Table of volume per atom and effective hole mass for crystals of space group R3m that contain arsenic

All 6 crystals of space group R3m that contain arsenic in the table were run through VASP with r2SCAN to obtain their volume per atom and effective hole mass.

| crystal | volume per atom (Å³) | hole mass (mₑ) |
|---|---|---|
| AlInAs2 | 25.55 | 0.17 |
| Sc4ZnAs4S | 26.74 | 2.14 |
| Cs4CdAsP | 47.15 | 1.35 |
| Al3GaSb3As | 27.66 | 0.19 |
| B5SbAs4 | 14.60 | 0.26 |
| Al3Ga2As5 | 22.82 | 0.21 |

The largest volume per atom in the table belongs to Cs4CdAsP (47.15 Å³), the smallest volume per atom to B5SbAs4 (14.60 Å³). Across these crystals, effective hole mass and volume per atom do not follow each other in any evident way.